### Comparing outward shift of the neighbours, gap between filled and empty levels and maximum shift of a host atom in point defects in crystals that contain boron

Here we have 14 point defects in crystals that contain boron, and for each one the table lists the outward shift of the neighbours, gap between filled and empty levels and maximum shift of a host atom, all calculated with PBEsol in VASP 6.6.1.

| crystal | crystal structure | defect | mean outward shift of neighbours (Å) | gap between filled and empty levels (eV) | max. shift of a host atom (Å) |
|---|---|---|---|---|---|
| Li3BN2 | I4_1/amd | B vacancy, cell of 23 atoms | -0.653 | 0.343 | 0.856 |
| Sr2BBrN2 | R-3m | Sr vacancy, cell of 23 atoms | 0.456 | 0.361 | 0.458 |
| AlBAs2 | I2_12_12_1 | B-on-As antisite (site 1 of 3), cell of 32 atoms | -0.235 | 0.000 | 0.409 |
| B3Sb2P | P3m1 | P-on-B antisite (next to 3 P and 1 Sb), +1% biaxial strain in the (0001) plane, cell of 54 atoms | 0.272 | 0.316 | 0.347 |
| Al2BAs3 | P3m1 | Al vacancy (site 1 of 2), cell of 23 atoms | -0.287 | 0.000 | 0.324 |
| AlBP2 | P-4m2 | P-on-B antisite, cell of 32 atoms | 0.315 | 0.000 | 0.316 |
| Al2InBP4 | Cm | Al-on-B antisite, cell of 32 atoms | 0.249 | 0.491 | 0.300 |
| AlB4Sb4N | R3m | Al-on-B antisite (site 3 of 4), cell of 30 atoms | 0.243 | 0.000 | 0.267 |
| In5BP2N4 | P3m1 | In-on-P antisite (3-fold site), cell of 36 atoms | 0.218 | 0.000 | 0.225 |
| AlBN2 | P3m1 | Al-on-B antisite, −1% biaxial strain in the (0001) plane, cell of 36 atoms | 0.204 | 3.968 | 0.206 |
| B4C | R-3m | B vacancy (next to 6 B), cell of 29 atoms | 0.040 | 0.000 | 0.166 |
| Mg3B2O6 | Pnnm | Mg vacancy (site 1 of 2), cell of 43 atoms | 0.130 | 0.000 | 0.164 |
| BC2N | Pmm2 | C-on-B antisite, cell of 32 atoms | -0.050 | 0.000 | 0.059 |
| Al3Ga2BN6 | P31m | Al-on-Ga antisite, cell of 36 atoms | -0.046 | 3.494 | 0.056 |

Knowing the outward shift of the neighbours of one of these crystals wouldn't let us guess its gap between filled and empty levels with any confidence. Nothing in the table has an outward shift of the neighbours above that of the Sr vacancy in Sr2BBrN2, 0.456 Å, or below that of the B vacancy in Li3BN2, -0.653 Å. The 4 crystals that contain phosphorus have a mean outward shift of the neighbours of 0.264 Å, and the rest a mean of -0.020 Å.